The density and volume per atom listed here for 14 elemental crystals are calculated values. We obtained them with PBEsol in the unnamed code.

\begin{tabular}{lrr}
\hline
crystal & density (g/cm³) & volume per atom (Å³) \\
\hline
Cs (diamond) & 1.5 & 148.88 \\
Rb (Pnma) & 1.6 & 87.99 \\
Al (Pm-3m) & 2.3 & 19.72 \\
B (Pnnm) & 2.6 & 6.89 \\
Cl (hcp) & 2.9 & 20.57 \\
C (Ia-3) & 3.6 & 5.50 \\
Cr (Cmcm) & 7.6 & 11.41 \\
Cu (Pm-3m) & 8.0 & 13.13 \\
Co (I4\_1/amd) & 8.5 & 11.53 \\
Ru (P-3m1) & 12.6 & 13.35 \\
Hf (Pm-3m) & 12.6 & 23.52 \\
Ta (Pm-3m) & 14.9 & 20.11 \\
W (R-3m) & 19.0 & 16.09 \\
Os (I4\_1/amd) & 20.3 & 15.59 \\
\hline
\end{tabular}

Cs has the largest volume per atom in the table, at 148.88 Å³. The smallest volume per atom belongs to C, at 5.50 Å³. We see no clear connection between the density and the volume per atom of these crystals. Keep in mind that density equals mean atomic mass over volume per atom. If the mass is given in u and the volume in Å³, the factor 1.6605 converts the ratio to g/cm³.